## Results for point defects in crystals that contain tantalum: density of states near the Fermi level, distance to the site's neighbours and substitution energy

The table below lists the density of states near the Fermi level, distance to the site's neighbours and substitution energy of 13 point defects in crystals that contain tantalum. All values were calculated with PBE+D3(BJ) in VASP 6.6.1.

| crystal | crystal structure | defect | DOS within 0.4 eV of the Fermi level (states/eV per atom) | mean distance to neighbours (Å) | substitution energy (eV) |
|---|---|---|---|---|---|
| TaWS4 | P-6m2 | Cr-doped, +1% biaxial strain in the (0001) plane, cell of 24 atoms | 0.267 | 2.369 | 1.22 |
| TaMoTe2S2 | P-6m2 | W-doped, cell of 24 atoms | 0.510 | 2.428 | 0.18 |
| TaAsCl | P-6m2 | S-doped, cell of 24 atoms | 0.463 | 2.436 | −0.90 |
| TaPtSeS3 | P3m1 | As-doped, cell of 24 atoms | 0.379 | 2.473 | 0.86 |
| TaWSe4 | P-6m2 | Cl-doped, +0.5% biaxial strain in the (0001) plane, cell of 24 atoms | 0.382 | 2.493 | 0.49 |
| Hf3Ta2Se4S6 | P3m1 | P-doped, cell of 45 atoms | 0.339 | 2.552 | 1.87 |
| TaBiS4 | P-6m2 | Pb-doped, cell of 24 atoms | 0.647 | 2.690 | 0.34 |
| TaWSe2S2 | P3m1 | Y-doped, cell of 36 atoms | 0.300 | 2.719 | 0.20 |
| TaMoSeS3 | P3m1 | I-doped, cell of 24 atoms | 0.357 | 2.729 | 0.69 |
| Ta2Se | P4/nmm | Hf-doped, cell of 24 atoms | 0.477 | 2.818 | −1.10 |
| Ta2CS2 | R-3m | I-doped, cell of 35 atoms | 0.265 | 2.848 | 1.02 |
| TaSnSe4 | P2/m | Bi-doped, cell of 24 atoms | 0.332 | 2.866 | 0.30 |
| TaWMo2Se8 | P3m1 | Sb-doped, cell of 36 atoms | 0.220 | 2.916 | 1.89 |

Across most of the table, the crystals with a higher density of states near the Fermi level are the ones with a lower substitution energy. One exception is As-doped TaPtSeS3 compared with Y-doped TaWSe2S2: its density of states near the Fermi level is higher, 0.379 states/eV per atom against 0.300 states/eV per atom, but its substitution energy of 0.86 eV is higher than the 0.20 eV of Y-doped TaWSe2S2.

Defect energies in this workflow are for neutral defects, where atoms are exchanged with the pure elements.